### Calculated electron affinity, ionisation energy, mean nearest-neighbour distance and band gap of single layers

For 8 single layers, the table gives the electron affinity, ionisation energy, mean nearest-neighbour distance and band gap as we calculate them with PBEsol, using GPAW 26.7.0.

| crystal | electron affinity (eV) | ionisation energy (eV) | mean nearest-neighbour distance (Å) | band gap (eV) |
|---|---|---|---|---|
| ZrMo2O8 | 5.544 | 8.8 | 1.77 | 3.3 |
| MnNi2Cl6 | 5.455 | 5.9 | 2.38 | 0.5 |
| Zr3HfS12 | 4.972 | 5.9 | 2.34 | 1.0 |
| ZrHf3S12 | 4.968 | 5.9 | 2.34 | 0.9 |
| GaIn2S3 | 4.253 | 6.4 | 2.40 | 2.1 |
| AlGa3Te4 | 3.870 | 5.0 | 2.56 | 1.1 |
| WMo3Se8 | 3.781 | 5.3 | 2.52 | 1.5 |
| WMo2Te2S4 | 3.750 | 5.2 | 2.45 | 1.5 |

In most cases, a larger mean nearest-neighbour distance goes with a lower ionisation energy. GaIn2S3 and Zr3HfS12 go against this tendency. The mean nearest-neighbour distance of GaIn2S3 is larger (2.40 Å against 2.34 Å), yet its ionisation energy is higher (6.4 eV against 5.9 eV).